For 9 sheets that contain bromine, I calculated the band gap, electron affinity, mean nearest-neighbour distance and energy above the bulk with rVV10, using the unnamed plane-wave code. The values are collected below.

| crystal | form | band gap (eV) | electron affinity (eV) | mean nearest-neighbour distance (Å) | energy above the bulk (J/m²) |
|---|---|---|---|---|---|
| PbBr2 | 5 layers | 2.332 | 4.57 | 3.08 | 0.240 |
| InBiI2Br4 | 3 layers | 1.901 | 4.78 | 2.83 | 0.249 |
| MnNiBr2Cl2 | single layer | 0.250 | 5.69 | 2.52 | 0.260 |
| GeSnI2Br2 | 2 layers | 1.620 | 4.43 | 2.97 | 0.266 |
| NbBr2O | single layer | 0.848 | 5.00 | 2.26 | 0.299 |
| NiBr2 | 2 layers | 0.727 | 5.42 | 2.57 | 0.309 |
| CrSBr | 2 layers | 0.456 | 5.46 | 2.45 | 0.322 |
| Ge2BrN | 2 layers | 1.049 | 4.61 | 2.20 | 0.338 |
| MoTe4Br | 2 layers | 0.857 | 4.27 | 2.81 | 0.401 |

At the upper end of the electron affinity values is MnNiBr2Cl2 with 5.69 eV. At the lower end is MoTe4Br with 4.27 eV. There is a general tendency for the electron affinity to be smaller in crystals whose band gap is larger, with some departures. One departure from the trend: InBiI2Br4 has a larger band gap than MoTe4Br (1.901 eV versus 0.857 eV), while its electron affinity is larger (4.78 eV versus 4.27 eV).